Calculations with MACE-MPA-0 in MACE gave the elastic constant C12 and maximum zone-centre phonon frequency without LO shift listed here for 13 crystals that contain nitrogen.

| crystal | C12 (GPa) | max. phonon at Γ, no LO shift (cm⁻¹) |
|---|---|---|
| VWN2 (P-6m2) | 275 | 450 |
| Zr3CrN4 (R-3m) | 156 | 468 |
| Nb3CN2 (R32) | 243 | 506 |
| V6PN2 (P-31m) | 152 | 513 |
| ZrTaN2 (P-6) | 188 | 527 |
| Nb8Al2C3N3 (P-3m1) | 156 | 528 |
| LaSc2N3 (P-3m1) | 88 | 581 |
| YAlAsN (P3m1) | 86 | 587 |
| VAlN2 (P-4m2) | 111 | 602 |
| Sc5InN6 (P-3m1) | 100 | 616 |
| TiTa2NbN4 (P3m1) | 219 | 639 |
| Mn6Zn2BN (P4/mmm) | 71 | 702 |
| CaLi4N2 (I4_1/amd) | 15 | 764 |

At 764 cm⁻¹, the maximum zone-centre phonon frequency without LO shift of CaLi4N2 is the highest in the table. The lowest is that of VWN2, at 450 cm⁻¹. Where the elastic constant C12 is higher, the maximum zone-centre phonon frequency without LO shift is mostly lower. TiTa2NbN4 and V6PN2 go against this tendency. The elastic constant C12 of TiTa2NbN4 is higher (219 GPa against 152 GPa), yet its maximum zone-centre phonon frequency without LO shift is higher: 639 cm⁻¹ against 513 cm⁻¹. VAlN2 compared with LaSc2N3 gives a second exception. Its elastic constant C12 is higher (111 GPa against 88 GPa), and its maximum zone-centre phonon frequency without LO shift is nevertheless higher (602 cm⁻¹ against 581 cm⁻¹).

The calculations do not settle which of these crystals can actually be made. Some of them exist only on paper.